### Crystals that contain magnesium and their calculated static permittivity and band gap

For 6 crystals that contain magnesium, the static permittivity and band gap were calculated with PBE using Quantum ESPRESSO 7.5, and the results are collected in the table below. It should be kept in mind that the mean atomic mass follows from the formula and is therefore not an outcome of the calculations. With PBE, calculated band gaps tend to fall below the measured ones.

| crystal | static relative permittivity | mean atomic mass (u) | band gap (eV) |
|---|---|---|---|
| RbMgF3 (cubic perovskite) | 6.7 | 33.35 | 6.9 |
| CaMgF4 (I4_1md) | 7.0 | 23.40 | 6.6 |
| MgZnO2 (Cmmm) | 7.4 | 30.42 | 2.0 |
| MgO (P6_3/mmc) | 7.7 | 20.15 | 3.3 |
| MgCd2S3 (P3m1) | 8.8 | 57.55 | 1.5 |
| MgSc2N2F2 (F-43m) | 11.0 | 25.75 | 2.2 |

In most cases, a larger band gap is accompanied by a lower static permittivity. The tendency does not hold for MgO and MgZnO2. The band gap is 3.3 eV for MgO and 2.0 eV for MgZnO2, but the static permittivity of MgO, 7.7, is higher than the 7.4 of MgZnO2. The mean band gap is 5.2 eV for the 3 crystals that contain fluorine and 2.3 eV for those that do not.